## Table of band gap and effective electron mass for crystals that contain hafnium

The table below lists band gap and effective electron mass for 7 crystals that contain hafnium, all calculated with PBEsol in VASP.

```
crystal             band gap (eV)  electron mass (mₑ)
BaLa2HfO6 (R32)             2.281                0.51
Ba3HfTi2O9 (Cm)             2.150                0.65
Sr2ZrHfO6 (P4/mmm)          3.416                0.48
Zr2HfSiO8 (R-3m)            2.342                1.28
Ca2HfSnO6 (Amm2)            3.235                0.38
Sr3Hf2TiO9 (P-3m1)          2.702                0.64
Zr3HfS8 (Pmm2)              0.750                0.24
```

Sr2ZrHfO6 shows the largest band gap in the table (3.416 eV), while Zr3HfS8 shows the smallest (0.750 eV). In this set, the band gap does not follow the effective electron mass in any recognizable way.